## Substitution energy and change in volume per atom of oxygen-doped crystals that contain nitrogen from calculation

We calculated the substitution energy and change in volume per atom of 13 oxygen-doped crystals that contain nitrogen with MACE-MPA-0 in MACE 0.3.16, and the table collects the results.

```
crystal     crystal structure                                                                defect  substitution energy (eV)  change in volume (%)
AlGa3P2N2                P3m1                                             O-doped, cell of 32 atoms                    -2.062                  2.41
Ge2SiN4                 I-42d                                             O-doped, cell of 28 atoms                    -1.933                  1.18
Si2GeN4                    Cc                                             O-doped, cell of 28 atoms                    -1.932                  0.79
YScGaN3                  P3m1     O-doped, −3% biaxial strain in the (0001) plane, cell of 24 atoms                    -2.996                  0.60
AlGa2N3                  P3m1   O-doped, +4.5% biaxial strain in the (0001) plane, cell of 24 atoms                    -2.115                  0.41
Hf3TiN4                 Pm-3m                                             O-doped, cell of 32 atoms                    -1.587                  0.41
ZrN                 rock salt                                             O-doped, cell of 32 atoms                    -1.610                  0.33
SrN2                   I4/mmm                                             O-doped, cell of 24 atoms                    -1.712                  0.29
Sc3Ga2InN6               P3m1                                             O-doped, cell of 48 atoms                    -2.841                  0.27
GaInN2                   P3m1  O-doped, +0.75% biaxial strain in the (0001) plane, cell of 36 atoms                    -2.788                  0.27
Y4TaN5                     I4                                             O-doped, cell of 40 atoms                    -2.326                 -0.14
Ca2AuN                   Cmcm                                             O-doped, cell of 32 atoms                    -4.376                 -0.48
BN                   wurtzite                                             O-doped, cell of 36 atoms                    -0.561                 -0.49
```

The highest substitution energy belongs to O-doped BN, at -0.561 eV. The lowest belongs to O-doped Ca2AuN, at -4.376 eV. Knowing the substitution energy of a crystal in this table says little about its change in volume per atom.